**Properties of films that contain carbon: surface energy and mean nearest-neighbour distance**

Calculations with MACE-MPA-0, performed in MACE 0.3.16, provide the surface energy and mean nearest-neighbour distance of the 17 films that contain carbon shown below.

```
crystal           crystal structure    film  surface energy (J/m²)  mean nearest-neighbour distance (Å)
HfTiC2(11-20)                  R-3m   8.0 Å                   3.25                               2.1275
ZrTaC2(11-20)                  R-3m   4.8 Å                   3.15                               2.2068
Cr2AlC(10-10)              P6_3/mmc   9.8 Å                   2.85                               2.0997
Ti2C(11-20)                    R-3m   4.6 Å                   2.75                               2.0374
LiBC(11-20)                P6_3/mmc   5.5 Å                   2.69                               1.7187
TaC(110)                  rock salt  11.1 Å                   2.65                               2.1792
Ta2C(001)                     Fd-3m   6.6 Å                   2.60                               2.1381
Cr2GaC(10-10)              P6_3/mmc  12.3 Å                   2.43                               2.1061
Ti2Mo2CN3(100)                 Imm2   4.3 Å                   2.28                               2.0313
HfMoCN(11-20)                  P3m1   9.0 Å                   2.06                               2.0998
Hf2TiC2O(110)                I4/mmm   4.5 Å                   1.77                               2.1205
TaNb2C3(010)                   Immm   6.7 Å                   1.76                               2.1774
Si3GeC2(100)                   Imm2   6.4 Å                   1.33                               1.9477
SiSnC2(11-20)                P6_3mc   8.4 Å                   1.22                               1.9245
Si3GeSnC3(11-20)                R3m   5.0 Å                   1.16                               1.9339
AlInCO(11-20)                  P3m1   6.9 Å                   0.39                               1.9297
K4ZnSeC(11-20)                  R3m   5.5 Å                   0.11                               2.6063
```

Values of the mean nearest-neighbour distance extend from 2.6063 Å in the case of K4ZnSeC(11-20) to 1.7187 Å in the case of LiBC(11-20). No clear relation between the surface energy and the mean nearest-neighbour distance is apparent in this table. A similar surface energy, 2.69 J/m² for LiBC(11-20) and 2.65 J/m² for TaC(110), does not imply a similar mean nearest-neighbour distance here, since the values are 1.7187 Å and 2.1792 Å.